We ran revPBE calculations in VASP 6.6.1 for 10 crystals of three elements. The table shows the resulting density and volume per atom. The column for mean atomic mass comes from the formula alone.

| crystal | structure | density (g/cm³) | volume per atom (Å³) | mean atomic mass (u) |
|---|---|---|---|---|
| LaRhGe3 | I4mm | 7.43 | 20.55 | 92 |
| Sr3SnO | Pm-3m | 4.61 | 28.62 | 80 |
| SrCu2As2 | I4/mmm | 6.04 | 20.04 | 73 |
| LuNiC2 | Amm2 | 9.01 | 11.88 | 64 |
| BaZrO3 | cubic perovskite | 5.94 | 15.46 | 55 |
| SrMn2P2 | P-3m1 | 4.58 | 18.82 | 52 |
| SrVO3 | cubic perovskite | 5.27 | 11.75 | 37 |
| KFeF3 | cubic perovskite | 3.35 | 15.06 | 30 |
| Li2FeS2 | P-3m1 | 2.83 | 15.71 | 27 |
| BPO4 | I-4 | 2.59 | 11.29 | 18 |

On the whole, the mean atomic mass is higher in crystals whose density is higher. The tendency does not hold for LuNiC2 compared with Sr3SnO. LuNiC2 has the higher density, 9.01 g/cm³ against 4.61 g/cm³. Its mean atomic mass of 64 u is still lower than the 80 u of Sr3SnO. Density is the mean atomic mass divided by the volume per atom. For Sr3SnO, the mean atomic mass is larger than for LuNiC2. But the volume per atom is also larger: 28.62 Å³ against 11.88 Å³. That difference in volume is why Sr3SnO ends up less dense. revPBE usually gives volumes slightly larger than measured. Densities therefore come out slightly too low.